# Crystals that contain mercury and their calculated mean nearest-neighbour distance and density

For 12 crystals that contain mercury we calculated the mean nearest-neighbour distance and density with r2SCAN, using the unnamed code, and the results are collected in the table below.

\begin{tabular}{lrr}
\hline
crystal & mean nearest-neighbour distance (Å) & density (g/cm³) \\
\hline
Na12CuAgHg2O8 (Amm2) & 2.173 & 3.79 \\
Na4HgSb2 (R-3m) & 2.970 & 3.77 \\
AlAgHg2Te4 (I-42m) & 2.711 & 6.57 \\
CdHg2Te3 (C2) & 2.717 & 7.53 \\
Na4Zn3HgAs4 (I-42m) & 2.738 & 5.18 \\
MgHgS2 (R3m) & 2.481 & 4.94 \\
Hg2PbSe2S (P-3m1) & 2.868 & 9.05 \\
Zr4Ti4Ag3Hg (I4mm) & 2.868 & 7.71 \\
MgHgO2 (R-3m) & 2.011 & 8.00 \\
In2HgS4 (spinel) & 2.580 & 5.66 \\
In2HgTe4 (I-4) & 2.824 & 6.15 \\
ZnCdHg4Se6 (Cm) & 2.578 & 7.14 \\
\hline
\end{tabular}

The density is highest for Hg2PbSe2S (9.05 g/cm³) and lowest for Na4HgSb2 (3.77 g/cm³). No consistent trend links the density to the mean nearest-neighbour distance in these data. Na12CuAgHg2O8 and Na4HgSb2 differ little in density, at 3.79 g/cm³ and 3.77 g/cm³, but clearly in mean nearest-neighbour distance, at 2.173 Å and 2.970 Å. Averaged over the 3 crystals that contain sodium, the density is 4.25 g/cm³, whereas the remaining crystals average 6.97 g/cm³.

These calculations do not establish that all the crystals can be made, and some of them exist only on paper.